Crystals with the Heusler structure: Fermi velocity and lattice parameter a

This exercise uses 14 crystals with the Heusler structure. Their Fermi velocity and lattice parameter a come from calculations with WC in SIESTA. Note the mean atomic mass column. It is taken from the formula, not from the calculations.

| crystal | mean atomic mass (u) | mean Fermi velocity (×10⁵ m/s) | a (Å) |
|---|---|---|---|
| TiAlNi2 | 48.06 | 3.09 | 5.84 |
| AlNi2W | 82.05 | 4.00 | 5.87 |
| MnInNi2 | 71.79 | 4.66 | 5.97 |
| LiPd2Ge | 73.10 | 7.24 | 6.02 |
| HfZnCu2 | 92.74 | 6.17 | 6.07 |
| ZrZnCu2 | 70.92 | 5.65 | 6.10 |
| MgNi2Sn | 65.10 | 6.34 | 6.12 |
| Cu2PdSn | 88.06 | 9.89 | 6.16 |
| Cu2AgSn | 88.42 | 12.61 | 6.27 |
| Mg2PdPt | 87.53 | 8.01 | 6.30 |
| Mg2ZnPd | 55.10 | 11.50 | 6.38 |
| LiMg2Pd | 40.49 | 8.45 | 6.44 |
| CuAu2Sn | 144.05 | 9.46 | 6.52 |
| CuAu2Bi | 166.62 | 8.09 | 6.70 |

As a rule, the Fermi velocity is higher in the crystals whose lattice parameter a is larger. The rule is not strict. The trend has exceptions. One is CuAu2Bi. Its lattice parameter a is 6.70 Å, above the 6.27 Å of Cu2AgSn. But its Fermi velocity, 8.09 ×10⁵ m/s, is lower than the 12.61 ×10⁵ m/s of Cu2AgSn.